## Crystals that contain sulfur: formation energies

For 9 crystals that contain sulfur, the formation energies were calculated with RPA@r2SCAN in VASP. The results are listed in the table below. Before these calculations, the structures had been relaxed with a different method, r2SCAN+D3(BJ). No calculation is involved in the mean atomic mass, which follows from the composition given by the formula.

```json
[
  {"crystal": "BeS", "structure": "NiAs type", "formation energy (eV/atom)": -0.82, "mean atomic mass (u)": 21},
  {"crystal": "BeS", "structure": "P-3m1", "formation energy (eV/atom)": -1.25, "mean atomic mass (u)": 21},
  {"crystal": "SO2", "structure": "Aea2", "formation energy (eV/atom)": -1.12, "mean atomic mass (u)": 21},
  {"crystal": "CS2", "structure": "rutile", "formation energy (eV/atom)": 0.20, "mean atomic mass (u)": 25},
  {"crystal": "GeS2", "structure": "P6_3/mmc", "formation energy (eV/atom)": 0.03, "mean atomic mass (u)": 46},
  {"crystal": "ZrHfS4", "structure": "P-3m1", "formation energy (eV/atom)": -1.82, "mean atomic mass (u)": 66},
  {"crystal": "HfS2", "structure": "P2_1/m", "formation energy (eV/atom)": -1.78, "mean atomic mass (u)": 81},
  {"crystal": "HfPtS4", "structure": "P-3m1", "formation energy (eV/atom)": -1.14, "mean atomic mass (u)": 84},
  {"crystal": "Te2S", "structure": "Fmmm", "formation energy (eV/atom)": 0.25, "mean atomic mass (u)": 96}
]
```

The table shows no clear relation between formation energy and mean atomic mass. No crystal in the table exceeds the formation energy of Te2S, which is 0.25 eV/atom, and none falls below that of ZrHfS4, which is −1.82 eV/atom. Averaged over the 3 crystals that contain hafnium, the formation energy is −1.58 eV/atom, compared with −0.45 eV/atom for the rest. Similar formation energies do not imply similar mean atomic masses. SO2 has a formation energy of −1.12 eV/atom and HfPtS4 one of −1.14 eV/atom, yet their mean atomic masses are 21 u and 84 u.